Volume per atom and transverse speed of sound across crystals that contain caesium, calculated values

Below are the volume per atom and transverse speed of sound for 10 crystals that contain caesium. All values come from LDA calculations that I ran in CP2K.

\begin{tabular}{lrrr}
\hline
crystal & structure & volume per atom (Å³) & transverse speed of sound (km/s) \\
\hline
CsHgSb & P6\_3/mmc & 37.856 & 1.5 \\
CsRbAgSbCl6 & F-43m & 28.138 & 1.8 \\
CsSnAs & P6\_3mc & 33.539 & 1.8 \\
Cs2HgSnTe4 & I-42m & 36.684 & 1.2 \\
CsCdCl3 & cubic perovskite & 27.396 & 2.1 \\
Cs2CdSeSO6 & R3m & 17.257 & 2.1 \\
Cs2Te & antifluorite & 54.557 & 0.9 \\
CsBiO3 & cubic perovskite & 16.282 & 2.9 \\
Cs2CdS2O6 & R-3m & 16.699 & 2.2 \\
CsLaTe2 & R-3m & 40.706 & 1.8 \\
\hline
\end{tabular}

In general, a higher transverse speed of sound goes with a smaller volume per atom in this set, with some exceptions. One exception is CsLaTe2: its transverse speed of sound is higher than that of Cs2HgSnTe4 (1.8 km/s against 1.2 km/s), yet its volume per atom is larger (40.706 Å³ against 36.684 Å³). I find the largest volume per atom for Cs2Te, 54.557 Å³, and the smallest volume per atom for CsBiO3, 16.282 Å³. Averaged over the 3 crystals that contain oxygen, the volume per atom is 16.746 Å³, against 36.982 Å³ for the rest.

As usual for LDA, the densities are probably slightly too high because the volumes are slightly too small.